# Table of crystals that contain arsenic with net spin moments per atom

Below are 11 crystals that contain arsenic. The columns give their net spin moments per atom. These values come from LDA calculations in GPAW 26.7.0. The structures used here come from a relaxation with rev-vdW-DF2. The column for mean atomic mass needs no calculation. It follows directly from the formula.

| crystal | net moment per atom (μB) | mean atomic mass (u) |
|---|---|---|
| Mn2AsCl (P4mm) | 0.000 | 55 |
| BaMnAsCl (Cm) | 0.000 | 76 |
| MnAsSe3 (C2/m) | 0.000 | 73 |
| VCrAs2Cl2 (P-6m2) | 0.069 | 54 |
| MnNiAs2S6 (C2) | 0.106 | 46 |
| CoAs2PCl2 (C2) | 0.167 | 52 |
| CrNiAs2Se6 (C2) | 0.198 | 73 |
| VPbAsN (P3m1) | 0.215 | 87 |
| Mn2AsPS6 (Cm) | 0.742 | 41 |
| Fe2AsCl (P4mm) | 1.146 | 56 |
| Fe2AsI (P4mm) | 1.160 | 78 |

In this table, the net spin moment per atom and the mean atomic mass show no clear relation. The net spin moment per atom hardly differs between Fe2AsCl and Fe2AsI. It is 1.146 μB and 1.160 μB. The mean atomic mass is clearly different, at 56 u and 78 u.